Lattice thermal conductivity at 300 K, band gap, elastic constant C33 and elastic constant C11 in crystals of space group R3m that contain phosphorus

This table covers 6 crystals of space group R3m that contain phosphorus. For each, it gives the lattice thermal conductivity at 300 K, band gap, elastic constant C33 and elastic constant C11. We calculated them with PBEsol in the unnamed plane-wave code.

| crystal | lattice thermal conductivity at 300 K (W/(m K)) | band gap (eV) | C33 (GPa) | C11 (GPa) |
|---|---|---|---|---|
| Ga7Sb2As2P3 | 15 | 0.000 | 139.90 | 128.1 |
| In5As3P2 | 23 | 0.000 | 110.77 | 103.5 |
| Ga5Sb3P2 | 15 | 0.000 | 127.40 | 113.3 |
| Al5Sb3P2 | 20 | 0.315 | 125.69 | 111.8 |
| Ga2In5P7 | 26 | 0.577 | 138.70 | 122.9 |
| Ga3In2P5 | 28 | 0.781 | 155.33 | 136.2 |

Crystals that contain indium number 3. On average their band gap is 0.453 eV, against 0.105 eV for the others. The lattice thermal conductivity at 300 K tends to follow the band gap. When the band gap is larger, the lattice thermal conductivity at 300 K is mostly higher. An exception is Al5Sb3P2. Its band gap of 0.315 eV is larger than the 0.000 eV of In5As3P2. Its lattice thermal conductivity at 300 K of 20 W/(m K) is lower than the 23 W/(m K) of In5As3P2.

Band gaps from PBEsol are typically below the measured values.